Computed formation energy and density of states near the Fermi level for crystals of space group P6_3/mmc

We calculate formation energy and density of states near the Fermi level for 16 crystals of space group P6_3/mmc with r2SCAN, running the unnamed code, and list the results below. We take the mean atomic mass from the formula, not from the calculations.

```
crystal  mean atomic mass (u)  formation energy (eV/atom)  DOS within 0.2 eV of the Fermi level (states/eV per atom)
SrRhAs                   88.5                      -0.928                                                        0.9
VRu3                     88.5                      -0.123                                                        1.3
Pt2Sn3                  149.3                      -0.515                                                        0.3
NbNi3                    67.2                      -0.266                                                        0.5
Sc2GaC                   42.9                      -0.672                                                        0.6
Cr3Ge                    57.2                       0.246                                                        0.7
RuB2                     40.9                      -0.296                                                        0.3
CaPb2                   151.5                      -0.402                                                        0.4
ZrNi2Sb                  82.6                      -0.589                                                        0.7
ZrNi3                    66.8                      -0.445                                                        0.3
MnNiSn                   77.4                      -0.177                                                        0.6
YGaPt2                  137.2                      -1.144                                                        0.5
V2AlC                    35.2                      -0.620                                                        0.5
ScInCu                   74.4                      -0.397                                                        0.7
LiGaSb                   66.1                      -0.258                                                        0.2
Mg2SiPb                  71.0                       0.421                                                        0.5
```

The formation energy is highest for Mg2SiPb (0.421 eV/atom) and lowest for YGaPt2 (-1.144 eV/atom). Comparing the formation energy with the mean atomic mass across the table reveals no clear pattern.